Calculations were carried out with MACE at the MACE-MPA-0 level for 13 crystals of three elements. The minimum optical phonon frequency, formation energy and maximum zone-centre phonon frequency without LO shift obtained are listed below.

```
crystal       structure  min. optical phonon at Γ (cm⁻¹)  formation energy (eV/atom)  max. phonon at Γ, no LO shift (cm⁻¹)
Ag2AuSn              Pm                             37.2                      −0.056                                 126.6
InSbTe4            Cmmm                            −48.7                       0.061                                 136.5
Na5AuSb2           R-3m                             36.4                      −0.449                                 179.6
MnCoPt6            Pmm2                             61.2                      −0.140                                 188.3
Cu12Sn3Sb          Pmm2                             47.8                       0.022                                 190.4
NbRu4Mo            C2/m                            −72.7                       0.132                                 207.7
VFeSb      half-Heusler                            183.8                      −0.120                                 215.2
LiTaSe3             R3c                             29.0                      −0.731                                 269.9
GaInS2             I222                            −70.9                      −0.451                                 340.4
Hf3NbN4            Pmmm                             54.8                      −1.623                                 494.5
HfMo5N6           P-31m                             81.8                      −0.522                                 622.8
Hf3Ta5N8           Amm2                             90.3                      −1.336                                 634.4
Sc3TaO7          C222_1                            −87.0                      −3.427                                 921.2
```

The formation energy ranges from −3.427 eV/atom for Sc3TaO7 to 0.132 eV/atom for NbRu4Mo. The maximum zone-centre phonon frequency without LO shift and the formation energy are found to change in opposite directions in most cases. NbRu4Mo goes against this: its maximum zone-centre phonon frequency without LO shift is higher than that of Ag2AuSn (207.7 cm⁻¹ against 126.6 cm⁻¹), yet its formation energy is higher (0.132 eV/atom against −0.056 eV/atom). A further exception is observed for Cu12Sn3Sb and Na5AuSb2: the maximum zone-centre phonon frequency without LO shift of Cu12Sn3Sb is higher (190.4 cm⁻¹ against 179.6 cm⁻¹), but its formation energy is higher than that of Na5AuSb2 (0.022 eV/atom against −0.449 eV/atom). Averaged over the 3 crystals that contain tantalum, the formation energy is −1.831 eV/atom. For the remaining crystals, the average is −0.315 eV/atom.

For the tabulated phonon frequencies, a negative sign marks an imaginary value. A structure that shows one or more such values is not stable in its present form.